**Calculated Young's modulus, density and formation energy for a set of crystals that contain tin**

Using SevenNet-0 within SevenNet, we calculated the Young's modulus, density and formation energy of 11 crystals that contain tin. The results are collected in the table. The mean atomic mass requires no calculation and is obtained from the chemical formula.

| crystal | structure | mean atomic mass (u) | Young's modulus (GPa) | density (g/cm³) | formation energy (eV/atom) |
|---|---|---|---|---|---|
| V6GeSn | Pm-3 | 62 | 132.16 | 7.2 | -0.20 |
| Sr2RuSnO6 | P4/mmm | 49 | 175.40 | 6.1 | -1.98 |
| LuHgSn | half-Heusler | 165 | 10.93 | 10.2 | -0.37 |
| ZnSn3Te4 | Pm-3m | 116 | 42.18 | 6.3 | -0.25 |
| MgSiSnO5 | Amm2 | 31 | 171.78 | 4.5 | -2.18 |
| GaCu6Sn | P-6m2 | 71 | 62.65 | 8.7 | -0.04 |
| Cu3Ag3Sn2 | Amm2 | 94 | 38.44 | 9.2 | 0.03 |
| NiSnSb2 | R3m | 105 | 17.84 | 6.1 | 0.07 |
| Sn4As3P | Pm-3m | 91 | 68.96 | 6.3 | -0.06 |
| TiSnSe4 | Imma | 80 | 30.18 | 5.2 | -0.77 |
| Sn4Bi3SbO14 | R-3m | 66 | 172.56 | 7.8 | -1.50 |

- Crystals with a higher Young's modulus tend to have a lower mean atomic mass.
- A counterexample is given by ZnSn3Te4 and TiSnSe4. With a Young's modulus of 42.18 GPa, ZnSn3Te4 exceeds TiSnSe4 (30.18 GPa) in this respect, but its mean atomic mass, 116 u, is higher than the 80 u found for TiSnSe4.
- For the 3 entries that contain oxygen, the mean Young's modulus amounts to 173.25 GPa, as against 50.42 GPa for the rest.